Distance to the site's neighbours, density of states near the Fermi level and change in volume per atom for a set of point defects in crystals that contain germanium

For 10 point defects in crystals that contain germanium, we calculated the distance to the site's neighbours, density of states near the Fermi level and change in volume per atom with PBEsol in Quantum ESPRESSO 7.5, and the results are collected in the table below.

```
crystal      crystal structure                      defect  mean distance to neighbours (Å)  DOS within 0.4 eV of the Fermi level (states/eV per atom)  change in volume (%)
Ge2PbC3                   P3m1   P-doped, cell of 24 atoms                           1.8672                                                       0.20                  −3.7
Si5GeC4                     Cm                       25% N                           1.9144                                                       0.19                  −1.4
Si5Ge2C3                 I-4m2                     16.7% N                           1.9391                                                       0.23                   0.5
Ti3GeC2               P6_3/mmc  Nb-doped, cell of 48 atoms                           2.2035                                                       0.31                   0.4
Ru5Si4Ge                  R-3m                      25% Al                           2.5538                                                       0.21                   0.7
Ti2Pt2SiGe              Pmn2_1  Al-doped, cell of 24 atoms                           2.6161                                                       0.52                   0.7
Ti4Si7Ge                    C2                    14.3% Al                           2.6960                                                       0.44                   2.1
GeSnSb2                    R3m                      25% Se                           2.7393                                                       0.38                  −4.5
Ti5W3Si6Ge2               Pmm2                    16.7% As                           2.8224                                                       0.50                   1.3
HfGe2                     Cmcm                      25% Bi                           2.9761                                                       0.46                  14.3
```

Al-doped Ti2Pt2SiGe shows the highest density of states near the Fermi level in the set, 0.52 states/eV per atom, and Si5GeC4 with 25% N the lowest, 0.19 states/eV per atom. There is a clear tendency for the distance to the site's neighbours to be larger in crystals whose density of states near the Fermi level is higher. For Al-doped Ti2Pt2SiGe and GeSnSb2 with 25% Se, the trend does not hold: the density of states near the Fermi level is 0.52 states/eV per atom for Al-doped Ti2Pt2SiGe and 0.38 states/eV per atom for GeSnSb2 with 25% Se, whereas the distance to the site's neighbours is 2.6161 Å and 2.7393 Å, respectively, so the distance to the site's neighbours of Al-doped Ti2Pt2SiGe is smaller. Of the crystals in the table, 4 contain carbon. Their mean density of states near the Fermi level is 0.23 states/eV per atom, whereas that of the others is 0.42 states/eV per atom.